**Crystals that contain tantalum, Poisson's ratio and Debye temperature**

Calculated with MACE-MPA-0 in MACE, the Poisson's ratio and Debye temperature of 9 crystals that contain tantalum are listed here.

| crystal | structure | Poisson's ratio | elastic Debye temperature (K) |
|---|---|---|---|
| Ta2NbC3 | P-3m1 | 0.27 | 607 |
| Ta4CoNi3Si4 | Pm | 0.30 | 452 |
| TiTaAl3Co | Amm2 | 0.32 | 404 |
| TaSi | rock salt | 0.15 | 401 |
| TaO | Pm-3m | 0.32 | 386 |
| Ta4Cr2N3 | C2/m | 0.32 | 358 |
| Ta3W5 | Pmmm | 0.34 | 329 |
| Ta3NbRu4 | Pmmm | 0.36 | 296 |
| SrTaNiAs2 | I-4m2 | 0.35 | 216 |

Poisson's ratio ranges from 0.15 for TaSi to 0.36 for Ta3NbRu4. Broadly, Poisson's ratio falls as Debye temperature rises. The tendency fails for Ta4CoNi3Si4 and TaSi: Debye temperature 452 K against 401 K, Poisson's ratio 0.30 against 0.15. The crystal with the higher Debye temperature, Ta4CoNi3Si4, has the higher Poisson's ratio. The Debye temperature hardly separates TiTaAl3Co (404 K) from TaSi (401 K). Their Poisson's ratios, 0.32 and 0.15, are clearly apart.